Calculations with PBE+D3(BJ) in VASP give the volume per atom, elastic constant C33, shear modulus and density of the 7 crystals of space group R3m listed in the table below. These calculations do not tell us whether every crystal listed can be made. Some of them have so far existed only on paper.

```
crystal      volume per atom (Å³)  C33 (GPa)  shear modulus (GPa)  density (g/cm³)
Bi2TeSeS                    28.96         45                24.25              7.5
Bi2Sb2Te3S3                 28.29         46                23.92              6.7
TaS2                        18.45         61                35.47              7.4
Ga2PBr                      26.01         31                13.44              4.0
InTe                        35.17         33                13.55              5.7
CdPbTe2                     37.58         26                 5.68              6.4
BiAsTe2Se                   28.38         51                27.44              7.2
```

The shear modulus spans a range from 5.68 GPa for CdPbTe2 up to 35.47 GPa for TaS2. Crystals with a higher shear modulus tend to have a higher elastic constant C33 as well, though the rule is not without exceptions. Exceptions exist, and Bi2TeSeS and Bi2Sb2Te3S3 provide one. Although Bi2TeSeS has the higher shear modulus of the two, 24.25 GPa against 23.92 GPa, its elastic constant C33 of 45 GPa is lower than that of Bi2Sb2Te3S3, 46 GPa. Among the 3 crystals that contain sulfur, the mean shear modulus is 27.88 GPa. The remaining crystals have a mean of 15.03 GPa.